We consider here 12 point defects in crystals that contain yttrium, whose maximum shift of a host atom and defect formation energy were computed with SevenNet-l3i5 in SevenNet and are listed in the table that follows.

| crystal | crystal structure | defect | max. shift of a host atom (Å) | defect formation energy (eV) |
|---|---|---|---|---|
| Y2InN3 | I4/mmm | In interstitial, cell of 31 atoms | 1.19 | 5.2 |
| Y3AlN4 | P-43m | Al vacancy, cell of 31 atoms | 1.19 | 5.2 |
| YScSi2O7 | C2 | O interstitial, cell of 34 atoms | 0.90 | 1.9 |
| La2LuYO6 | Pm | La interstitial, cell of 31 atoms | 0.84 | 4.7 |
| YTaO4 | P2/c | Y-on-Ta antisite, cell of 24 atoms | 0.35 | 4.2 |
| Y2TaNbO8 | C2 | H interstitial, cell of 25 atoms | 0.32 | 1.4 |
| YSc4N5 | C2/m | Sc vacancy (site 2 of 2), cell of 29 atoms | 0.24 | 7.9 |
| LaYO3 | R32 | La-on-Y antisite, cell of 40 atoms | 0.14 | 0.2 |
| YCu4Au | F-43m | Y-on-Cu antisite, cell of 24 atoms | 0.13 | 1.4 |
| YSc2N3 | C2/m | N vacancy (next to 5 Sc and 1 Y), cell of 23 atoms | 0.13 | 3.4 |
| YNbO4 | P2/c | Li interstitial, cell of 25 atoms | 0.10 | 0.3 |
| YRh2 | cubic Laves | Rh vacancy, cell of 23 atoms | 0.03 | 0.8 |

Taken as a whole, the table shows the defect formation energy increasing with the maximum shift of a host atom, albeit not in every case. Compare the O interstitial in YScSi2O7 with the Sc vacancy in YSc4N5: the maximum shift of a host atom is larger for the O interstitial in YScSi2O7 (0.90 Å, against 0.24 Å), whereas the defect formation energy is lower (1.9 eV, against 7.9 eV). The tendency is also broken by the H interstitial in Y2TaNbO8 and the N vacancy in YSc2N3. Of the two, the H interstitial in Y2TaNbO8 has the larger maximum shift of a host atom, 0.32 Å as against 0.13 Å, while its defect formation energy (1.4 eV) is nonetheless lower than that of the N vacancy in YSc2N3 (3.4 eV).

The defect energies apply to neutral defects, atoms being exchanged with the pure elements.